We calculated the change in volume per atom and distance to the site's neighbours of 12 point defects in crystals that contain silver with PET-OMat-S in UPET. The results are collected in the table below.

| crystal | crystal structure | defect | change in volume (%) | mean distance to neighbours (Å) |
|---|---|---|---|---|
| AlAg6Sn | Pmm2 | Cd-doped, cell of 32 atoms | 0.845 | 2.9926 |
| NaAgSn | P6_3/mmc | In-doped, cell of 36 atoms | 0.136 | 3.1848 |
| Ag | fcc | Cd-doped, cell of 27 atoms | 0.511 | 2.9519 |
| AgSnSe2 | R-3m | In-doped, cell of 28 atoms | -0.397 | 2.8465 |
| LiAg3 | P6_3/mmc | 16.7% Cu | -0.853 | 2.8630 |
| Al2CoAg | P4/mmm | Au-doped, −3% biaxial strain in the (001) plane, cell of 32 atoms | -0.140 | 2.8495 |
| MgAg | P4/mmm | Pt-doped, +1.5% biaxial strain in the (001) plane, cell of 32 atoms | -0.748 | 3.0431 |
| CdAg2GeTe2Se2 | C2 | Pb-doped, cell of 32 atoms | 2.086 | 3.0415 |
| Hf2Ag | I4/mmm | 25% Sc | 0.428 | 3.0996 |
| AlAgSeS | R3m | Sb-doped, +3% biaxial strain in the (0001) plane, cell of 28 atoms | 1.182 | 2.7198 |
| TiZn3AgP4 | P-43m | S-doped, cell of 36 atoms | 0.158 | 2.5581 |
| ScV2AgO7 | C2 | Mo-doped, cell of 33 atoms | 1.238 | 1.7855 |

Knowing the distance to the site's neighbours of a crystal in this table does not tell us much about its change in volume per atom. Cd-doped AlAg6Sn and Pt-doped MgAg have nearly the same distance to the site's neighbours (2.9926 Å and 3.0431 Å), but clearly different changes in volume per atom (0.845 % and -0.748 %). Among these crystals, the distance to the site's neighbours ranges from 1.7855 Å for Mo-doped ScV2AgO7 to 3.1848 Å for In-doped NaAgSn.